### Crystals that contain molybdenum: calculated maximum zone-centre phonon frequency without LO shift, Fermi velocity and volume per atom

Listed below are the maximum zone-centre phonon frequency without LO shift, Fermi velocity and volume per atom of 13 crystals that contain molybdenum. All values were calculated at the PBEsol level, with the unnamed plane-wave code used throughout.

| crystal | max. phonon at Γ, no LO shift (cm⁻¹) | mean Fermi velocity (×10⁵ m/s) | volume per atom (Å³) |
|---|---|---|---|
| TaNbMo2 (P4/mmm) | 260.0 | 6.99 | 16.3 |
| TaW2Mo (Heusler) | 224.5 | 7.88 | 16.0 |
| TiMo (CsCl type) | 247.5 | 4.30 | 15.3 |
| Pt2WMo (P4/mmm) | 222.9 | 4.16 | 15.0 |
| Al3Mo (I4/mmm) | 379.2 | 3.13 | 14.8 |
| CuPtMo2 (P4mm) | 242.8 | 2.77 | 14.4 |
| NiMo (Pmma) | 257.9 | 3.25 | 12.7 |
| CoCuRhMo (I-4m2) | 249.5 | 3.02 | 12.5 |
| WMoN (R3m) | 640.6 | 4.07 | 11.8 |
| MoGeO2 (R-3m) | 599.0 | 6.22 | 11.7 |
| CoNiCuMo (I-4m2) | 268.8 | 2.86 | 11.6 |
| TaMoCN (P4/mmm) | 503.6 | 6.54 | 10.4 |
| MoB2 (P6/mmm) | 865.5 | 6.50 | 8.6 |

The volume per atom ranges from 8.6 Å³ for MoB2 to 16.3 Å³ for TaNbMo2. A tendency is observed for the volume per atom to be smaller where the maximum zone-centre phonon frequency without LO shift is higher. A departure from this tendency is seen for TaNbMo2 and CuPtMo2. Although the maximum zone-centre phonon frequency without LO shift of TaNbMo2 (260.0 cm⁻¹) is higher than that of CuPtMo2 (242.8 cm⁻¹), its volume per atom is larger, at 16.3 Å³ against 14.4 Å³. For Al3Mo relative to CoCuRhMo, too, the tendency is not observed. With 379.2 cm⁻¹ against 249.5 cm⁻¹, the maximum zone-centre phonon frequency without LO shift of Al3Mo is higher, whereas its volume per atom of 14.8 Å³ is larger than the value of 12.5 Å³ found for CoCuRhMo.